### Crystals of space group Fm-3m, calculated formation energy, mean nearest-neighbour distance and density

We calculated the formation energy, mean nearest-neighbour distance and density of 11 crystals of space group Fm-3m with PET-OMat-S, using UPET. The results are collected in the table.

```
crystal    formation energy (eV/atom)  mean nearest-neighbour distance (Å)  density (g/cm³)
Au7W                           0.3329                               2.9270             18.3
FeAu7                          0.0911                               2.9104             17.1
TlPb3                          0.0048                               3.4522             10.8
Cu3Si                         −0.0078                               2.5012              7.5
GaFe3                         −0.0844                               2.4897              8.3
InAu3                         −0.1046                               2.9068             15.5
Mn8N                          −0.1608                               2.0479              7.9
La6In2CN                      −0.6424                               2.8084              6.4
BaLaNi2S6                     −0.9281                               2.4917              5.0
K3ScI6                        −1.4376                               3.2385              3.2
K2LiScCl6                     −2.1871                               2.7168              2.2
```

There was a general trend in the table for the density to be higher when the formation energy was higher. Cu3Si and InAu3 went against the tendency. The formation energy was higher for Cu3Si (−0.0078 eV/atom) than for InAu3 (−0.1046 eV/atom), while the density of Cu3Si (7.5 g/cm³) was lower than that of InAu3 (15.5 g/cm³). At the top of the range for formation energy was Au7W with 0.3329 eV/atom. At the bottom was K2LiScCl6 with −2.1871 eV/atom.